The data set covers 13 crystals that contain fluorine. For each of them it gives the net spin moment per atom and band gap, calculated with PBE using CP2K.

| crystal | net moment per atom (μB) | band gap (eV) |
|---|---|---|
| RbVF3 (cubic perovskite) | 0.00 | 1.85 |
| Li4NiF7 (F-43m) | 0.08 | 0.00 |
| Tl3RuF6 (Fm-3m) | 0.10 | 0.00 |
| TiInF4 (P-43m) | 0.17 | 0.00 |
| Ni4S5F3 (Imm2) | 0.25 | 0.00 |
| Li2MnF6 (P4_2/mnm) | 0.33 | 2.51 |
| LiRuF6 (R-3) | 0.38 | 1.20 |
| ZrVF6 (Fm-3m) | 0.38 | 1.34 |
| Cs3FeF6 (Fm-3m) | 0.50 | 1.82 |
| KCrF3 (C2/m) | 0.80 | 0.29 |
| MgMn2F6 (P-3m1) | 1.11 | 2.43 |
| FeF2 (rutile) | 1.33 | 0.45 |
| NaMn7O7F (P3m1) | 2.19 | 0.00 |

The largest net spin moment per atom in the table belongs to NaMn7O7F, at 2.19 μB, and the smallest to RbVF3, at 0.00 μB. In this table, net spin moment per atom and band gap show no clear relation. The 3 crystals that contain manganese have a mean net spin moment per atom of 1.21 μB. For the others, the mean is 0.40 μB.